## Crystals of three elements: Young's modulus and minimum optical phonon frequency

This table gives calculated Young's modulus and minimum optical phonon frequency of 15 crystals of three elements. The calculations were done with MACE-MPA-0 in MACE 0.3.16.

```
crystal       structure  Young's modulus (GPa)  min. optical phonon at Γ (cm⁻¹)
Sc5InN6            Cmmm                 343.63                           152.33
SiGe2C3              Cm                 169.81                           148.03
CoNi3Pd2           Amm2                 219.34                           120.75
NiSnSb     half-Heusler                  43.19                           118.46
CoRuSi4            C2/m                 126.94                            98.06
YZnNi4             Cmmm                 161.05                            95.15
Mn2Ni3Pt3          P4mm                 248.23                            93.46
Sn3PbO8            Cmmm                 196.05                            84.77
VSiGe              P4mm                 238.04                            81.37
HfMoC              Pnma                 135.01                            53.43
Cu5PtSn6           C2/m                  66.86                            46.18
Li6I3N            P-3m1                  42.49                            42.34
Co2Cu4Pt            R3m                 165.95                            41.23
Cd2MoC2            Imm2                  56.69                            27.14
Nb2FePt3           R-3m                 274.41                           -51.48
```

No consistent trend connects the minimum optical phonon frequencies to the Young's moduli in this set. Sc5InN6 has the highest minimum optical phonon frequency in the table (152.33 cm⁻¹), and Nb2FePt3 has the lowest minimum optical phonon frequency (-51.48 cm⁻¹). Crystals that contain platinum, 4 in number, average 32.35 cm⁻¹ in minimum optical phonon frequency, compared with 92.89 cm⁻¹ for the rest. In the table, a negative phonon frequency stands for an imaginary one. Such a mode shows that the structure is unstable as given.